Calculated density and volume per atom of crystals that contain boron

The table lists the calculated density and volume per atom of 10 crystals that contain boron, obtained with PBE in VASP 6.6.1. Mean atomic masses are taken from the formulas, not from the calculations.

| crystal | structure | density (g/cm³) | volume per atom (Å³) | mean atomic mass (u) |
|---|---|---|---|---|
| CrCoB8 | C2/m | 4.40 | 7.44 | 20 |
| BNO4 | P3_121 | 3.14 | 7.82 | 15 |
| Al3SiB5 | Amm2 | 2.97 | 10.13 | 18 |
| YScBN3 | C2/m | 4.67 | 11.05 | 31 |
| Ga3In3B2N8 | P3m1 | 6.00 | 11.89 | 43 |
| ZrRu3B2 | P6/mmm | 9.05 | 12.73 | 69 |
| B2SbN3 | Cm | 3.38 | 15.19 | 31 |
| B8BiSb3As4 | I-4m2 | 6.08 | 16.39 | 60 |
| Ga2B2SbP3 | Fmm2 | 4.44 | 17.56 | 47 |
| GaIn2BP4 | P-4m2 | 4.33 | 20.80 | 54 |

The volume per atom is largest for GaIn2BP4 (20.80 Å³) and smallest for CrCoB8 (7.44 Å³). A larger volume per atom mostly goes with a higher mean atomic mass. Ga2B2SbP3 runs against this tendency: its volume per atom is larger than that of ZrRu3B2 (17.56 Å³ vs. 12.73 Å³), but its mean atomic mass is lower (47 u vs. 69 u). For the 3 crystals that contain gallium, the mean volume per atom is 16.75 Å³, compared with 11.54 Å³ for the rest. The calculations leave open whether all of these crystals can be made, and some of them exist only on paper.